The table lists the maximum atomic spin moment and gap between filled and empty levels of 9 point defects in crystals that contain aluminium. We calculate all values with HSE06@PBE in GPAW 26.7.0. All calculations use structures that we first relax with PBEsol.

```
crystal      crystal structure                                      defect  max. spin moment of an atom (μB)  gap between filled and empty levels (eV)
Y6AlInN8                  C2/m                                     6.25% C                              0.15                                      0.73
GaAlN2                    P3m1           Al interstitial, cell of 37 atoms                              0.16                                      1.06
AlBN2                    P-4m2                 B vacancy, cell of 63 atoms                              0.19                                      1.11
LaAlO3                    Cmcm  Al vacancy (site 2 of 2), cell of 29 atoms                              0.41                                      1.36
AlGaO3                     R32                   P-doped, cell of 40 atoms                              0.28                                      1.85
Al2AsPO8                   I-4                Al vacancy, cell of 23 atoms                              0.45                                      1.88
TaNbAl2N4O2                 P1                   C-doped, cell of 30 atoms                              0.19                                      1.89
Al2O3                      R-3                   P-doped, cell of 40 atoms                              0.27                                      1.95
AlH6ClO4                  C2/c                   S-doped, cell of 48 atoms                              0.45                                      2.11
```

A larger maximum atomic spin moment mostly goes with a larger gap between filled and empty levels in this set. One exception is the Al vacancy in LaAlO3: its maximum atomic spin moment is larger than that of C-doped TaNbAl2N4O2 (0.41 μB against 0.19 μB), yet its gap between filled and empty levels is smaller (1.36 eV against 1.89 eV). S-doped AlH6ClO4 has the largest gap between filled and empty levels in the table (2.11 eV), and Y6AlInN8 with 6.25% C has the smallest gap between filled and empty levels (0.73 eV). The 6 crystals that contain oxygen have a mean gap between filled and empty levels of 1.84 eV, and the remaining ones a mean gap between filled and empty levels of 0.97 eV.